# Crystals of space group Pmm2, calculated density and volume per atom

Listed below are 11 crystals of space group Pmm2 with their density and volume per atom, as computed with AM05 in SIESTA 5.4.2.

| crystal | density (g/cm³) | volume per atom (Å³) |
|---|---|---|
| Cd4Te3Se | 5.8 | 32.66 |
| In4As3P | 5.3 | 27.99 |
| Al4As3P | 3.4 | 22.50 |
| Ga4As3P | 4.9 | 22.43 |
| Si11C | 2.4 | 18.28 |
| TaNb3As2P2 | 8.5 | 16.35 |
| TiTaSiGe | 8.8 | 15.60 |
| TiNbSiGe | 6.5 | 15.53 |
| Ni3Ag3Sn2 | 9.9 | 15.48 |
| Ba2Hf4SnPbO12 | 8.8 | 14.23 |
| TaRuPb2O6 | 10.3 | 12.81 |

Of the crystals listed, TaRuPb2O6 has the highest density (10.3 g/cm³) and Si11C the lowest (2.4 g/cm³). The table shows a tendency for the density and the volume per atom to vary in opposite directions. Although Cd4Te3Se has a higher density than Si11C (5.8 g/cm³ and 2.4 g/cm³), its volume per atom of 32.66 Å³ is larger than the 18.28 Å³ of Si11C. Density is the ratio of mean atomic mass to volume per atom, so the heavier atoms of Cd4Te3Se (mean mass 113.93 u, against 26.75 u for Si11C) make it the denser crystal in spite of its larger volume per atom. The series Al4As3P 3.4 g/cm³, Ga4As3P 4.9 g/cm³, In4As3P 5.3 g/cm³ replaces one element by heavier members of its group, and the density grows at each step.